### A comparison of elastic constant C44, transverse speed of sound, effective hole mass and elastic constant C33 in crystals that contain mercury

The table below lists the elastic constant C44, transverse speed of sound, effective hole mass and elastic constant C33 of 12 crystals that contain mercury. All values were calculated with r2SCAN in the unnamed plane-wave code.

| crystal | structure | C44 (GPa) | transverse speed of sound (km/s) | hole mass (mₑ) | C33 (GPa) |
|---|---|---|---|---|---|
| HgTe | P3_221 | 15 | 1.08 | 0.72 | 35.0 |
| Ca2CdHgS4 | P3m1 | 5 | 1.48 | 0.40 | 69.9 |
| Cd3HgTe3S | R3m | 12 | 1.54 | 0.18 | 59.8 |
| MgHg4S5 | I-4m2 | 24 | 1.56 | 0.17 | 67.7 |
| Cd2HgSe2S | I-4m2 | 22 | 1.57 | 0.16 | 63.8 |
| ZnCdHgTe3 | P3m1 | 14 | 1.60 | 0.12 | 75.7 |
| BeCdHgSe3 | P3m1 | 15 | 1.67 | 0.20 | 121.4 |
| MgZnHgTe3 | P3m1 | 14 | 1.67 | 0.19 | 71.9 |
| Cd5HgSe3S3 | P3m1 | 14 | 1.68 | 0.25 | 87.4 |
| Li2HgSiSe4 | I-42m | 18 | 1.84 | 1.31 | 45.7 |
| ZnHgS2 | P6_3mc | 20 | 1.92 | 0.29 | 124.5 |
| Be2CdHgS4 | P3m1 | 25 | 2.42 | 0.62 | 182.0 |

For this set of crystals, the transverse speed of sound does not follow the effective hole mass in any obvious way. Among these crystals, the effective hole mass is largest for Li2HgSiSe4 (1.31 mₑ) and smallest for ZnCdHgTe3 (0.12 mₑ).